Crystals that contain ruthenium: Fermi velocity and density

We consider 13 crystals that contain ruthenium. Their Fermi velocity and density, given in the table, are results of r2SCAN calculations carried out in VASP. Unlike the other columns, the mean atomic mass is not calculated but obtained from the formula of each crystal.

```json
[
  {"crystal": "TiRuSi2 (P4/mmm)", "mean Fermi velocity (×10⁵ m/s)": 4.838, "mean atomic mass (u)": 51, "density (g/cm³)": 6.3},
  {"crystal": "CuRu (WC type)", "mean Fermi velocity (×10⁵ m/s)": 3.771, "mean atomic mass (u)": 82, "density (g/cm³)": 10.6},
  {"crystal": "TaRuWMo (F-43m)", "mean Fermi velocity (×10⁵ m/s)": 4.097, "mean atomic mass (u)": 140, "density (g/cm³)": 14.9},
  {"crystal": "HgRuP2 (R3m)", "mean Fermi velocity (×10⁵ m/s)": 3.983, "mean atomic mass (u)": 91, "density (g/cm³)": 7.3},
  {"crystal": "NiPtRu2 (P-6m2)", "mean Fermi velocity (×10⁵ m/s)": 3.194, "mean atomic mass (u)": 114, "density (g/cm³)": 14.2},
  {"crystal": "RhRu (R-3m)", "mean Fermi velocity (×10⁵ m/s)": 6.347, "mean atomic mass (u)": 102, "density (g/cm³)": 12.4},
  {"crystal": "Pt3Ru (Cu3Au type)", "mean Fermi velocity (×10⁵ m/s)": 3.451, "mean atomic mass (u)": 172, "density (g/cm³)": 19.2},
  {"crystal": "RuPbAsP (P3m1)", "mean Fermi velocity (×10⁵ m/s)": 5.095, "mean atomic mass (u)": 104, "density (g/cm³)": 7.1},
  {"crystal": "FeRu2Si (Heusler)", "mean Fermi velocity (×10⁵ m/s)": 4.141, "mean atomic mass (u)": 72, "density (g/cm³)": 9.4},
  {"crystal": "NbRu2Mo (I4/mmm)", "mean Fermi velocity (×10⁵ m/s)": 4.534, "mean atomic mass (u)": 98, "density (g/cm³)": 10.6},
  {"crystal": "RuW2 (P-3m1)", "mean Fermi velocity (×10⁵ m/s)": 4.308, "mean atomic mass (u)": 156, "density (g/cm³)": 16.9},
  {"crystal": "CuRu (P4/mmm)", "mean Fermi velocity (×10⁵ m/s)": 3.890, "mean atomic mass (u)": 82, "density (g/cm³)": 10.7},
  {"crystal": "Ta3Ru (P4/mmm)", "mean Fermi velocity (×10⁵ m/s)": 5.881, "mean atomic mass (u)": 161, "density (g/cm³)": 15.9}
]
```

The density is highest for Pt3Ru, which reaches 19.2 g/cm³, and lowest for TiRuSi2, which has 6.3 g/cm³. A general tendency may be observed here: the higher the mean atomic mass, the higher, as a rule, the density. Consider, as a counterexample, RuPbAsP and CuRu (P4/mmm). The mean atomic mass is 104 u for RuPbAsP and 82 u for CuRu (P4/mmm), whereas the density is 7.1 g/cm³ and 10.7 g/cm³, so the density of RuPbAsP is lower despite its higher mean atomic mass. The lower density of RuPbAsP compared with CuRu (P4/mmm), despite its heavier atoms, is explained entirely by the space the atoms occupy. For RuPbAsP the volume per atom is 24.32 Å³, and for CuRu (P4/mmm) it is 12.79 Å³.